Computed maximum zone-centre phonon frequency without LO shift and mean nearest-neighbour distance for crystals of space group P4mm

This table collects the maximum zone-centre phonon frequency without LO shift and mean nearest-neighbour distance of 7 crystals of space group P4mm. Each value was calculated in UPET 0.3.1 with PET-MAD-S 1.6+D3(BJ).

```
crystal     max. phonon at Γ, no LO shift (cm⁻¹)  mean nearest-neighbour distance (Å)
SrCa2SnF8                                    515                                 2.23
Ba2SnPbH8                                   1296                                 2.24
Sr2SnPbF8                                    498                                 2.28
CsNa2CuS2                                    377                                 2.57
CsNa2CuSe2                                   263                                 2.69
Ca2CdSnCl8                                   326                                 2.69
CsNa2CuTe2                                   224                                 2.88
```

For most pairs of crystals, the one with the higher maximum zone-centre phonon frequency without LO shift has the smaller mean nearest-neighbour distance. The comparison of Ba2SnPbH8 with SrCa2SnF8 departs from the trend: the maximum zone-centre phonon frequency without LO shift is 1296 cm⁻¹ for Ba2SnPbH8 and 515 cm⁻¹ for SrCa2SnF8, but the mean nearest-neighbour distance is 2.24 Å and 2.23 Å, so Ba2SnPbH8 has the larger value.

In the series CsNa2CuS2 2.57 Å, CsNa2CuSe2 2.69 Å, CsNa2CuTe2 2.88 Å, one element is replaced by the next heavier member of its group, and the mean nearest-neighbour distance rises at each step. Of all entries, CsNa2CuTe2 shows the largest mean nearest-neighbour distance and SrCa2SnF8 the smallest, with values of 2.88 Å and 2.23 Å.